**Table of electron affinity, ionisation energy and band gap for films with (110) faces that contain oxygen**

Electron affinity, ionisation energy and band gap were calculated for 10 films with (110) faces that contain oxygen with HSE06@PBE in GPAW 26.7.0 and are collected below. Crystal structures were relaxed with PBEsol before these calculations.

| crystal | crystal structure | film | electron affinity (eV) | ionisation energy (eV) | band gap (eV) |
|---|---|---|---|---|---|
| AlGaO3(110) | C2/m | 8.7 Å | 3.7 | 8.07 | 4.39 |
| GeO2(110) | C222_1 | 13.2 Å | 5.9 | 8.30 | 2.39 |
| Be3Te2O(110) | – | 12 Å, O at the surface | 3.5 | 4.90 | 1.37 |
| SnO2(110) | rutile | 13.5 Å | 6.6 | 8.87 | 2.30 |
| Al2O3(110) | C2/m | 11.3 Å | 2.4 | 6.86 | 4.46 |
| LuNbO4(110) | I4_1/amd | 10.1 Å | 2.9 | 8.73 | 5.78 |
| MgZnO2(110) | P4/mmm | 8.5 Å | 2.9 | 5.87 | 2.98 |
| ZnO(110) | zinc blende | 9.7 Å | 4.7 | 7.52 | 2.78 |
| HfSiO4(110) | I4_1/amd | 9.3 Å | 2.9 | 9.18 | 6.29 |
| ZrO2(110) | I4_1/amd | 5.7 Å | 2.1 | 7.92 | 5.80 |

Where the band gap is larger, the electron affinity is mostly smaller. Counterexample: band gap of GeO2(110) is larger than that of Be3Te2O(110) (2.39 eV, 1.37 eV), yet the electron affinity of GeO2(110) is larger (5.9 eV, 3.5 eV). HfSiO4(110) against Al2O3(110) is a further case. The band gap of HfSiO4(110) is larger (6.29 eV against 4.46 eV), while its electron affinity, at 2.9 eV, is larger than the 2.4 eV found for Al2O3(110). The largest electron affinity belongs to SnO2(110) (6.6 eV) and the smallest to ZrO2(110) (2.1 eV).